Here are 8 crystals of three elements with their elastic constant C12, formation energy and elastic constant C11. The values come from PBEsol calculations run in VASP 6.6.1.

| crystal | C12 (GPa) | formation energy (eV/atom) | C11 (GPa) |
|---|---|---|---|
| FePt2Mo (P4/mmm) | 87.17 | -0.28 | 524.00 |
| HfSiO4 (I4_1/amd) | 73.41 | -3.32 | 441.30 |
| ZrNbO4 (P-4m2) | 221.56 | -2.99 | 413.34 |
| TaMoN (R3m) | 229.15 | -0.62 | 408.89 |
| HfIrAs (half-Heusler) | 143.28 | -0.89 | 245.56 |
| GaAsO3 (R3m) | 125.24 | -1.54 | 218.74 |
| In2Ni3Au (P6/mmm) | 124.74 | -0.04 | 201.51 |
| KBiF6 (P4_2/mcm) | 18.28 | -2.21 | 27.79 |

Of all the crystals listed, FePt2Mo has the highest elastic constant C11 and KBiF6 the lowest elastic constant C11: 524.00 GPa and 27.79 GPa, respectively. In this set, knowing the elastic constant C11 doesn't tell you much about the elastic constant C12.